### Point defects in crystals that contain silicon: maximum gap near the Fermi level and maximum atomic spin moment

We calculated the maximum gap near the Fermi level and maximum atomic spin moment of 8 point defects in crystals that contain silicon. The method was HSE06@PBE, and the runs were done in GPAW 26.7.0. The structures were relaxed beforehand. That was done with PBE.

| crystal | crystal structure | defect | max. gap near the Fermi level (eV) | max. spin moment of an atom (μB) |
|---|---|---|---|---|
| ZnAl6SiN8 | Pm | C-doped, cell of 32 atoms | 2.6 | 0.17 |
| Si3GeO8 | C2/m | Ag-doped, cell of 36 atoms | 2.9 | 0.37 |
| SiSnC2 | P3m1 | 16.7% Bi | 0.9 | 0.24 |
| HfSiO4 | I4_1/amd | Sb-doped, cell of 48 atoms | 3.2 | 0.18 |
| Si3N4 | P31c | Bi-doped, cell of 28 atoms | 2.1 | 0.15 |
| Si5SnC6 | P3m1 | C interstitial, cell of 37 atoms | 1.1 | 0.24 |
| SiO2 | P6_322 | Bi-doped, cell of 36 atoms | 4.7 | 0.14 |
| Si2N2O | Cmc2_1 | As-doped, cell of 30 atoms | 2.9 | 0.30 |

In the table, Bi-doped SiO2 has the largest maximum gap near the Fermi level. That value is 4.7 eV. At the other end sits SiSnC2 with 16.7% Bi, with 0.9 eV. Sorting by maximum atomic spin moment does not sort the maximum gap near the Fermi level. The two look unrelated in this set of crystals. Take the 4 crystals that contain oxygen as one group. Their maximum gap near the Fermi level averages 3.4 eV. Everything else averages 1.7 eV.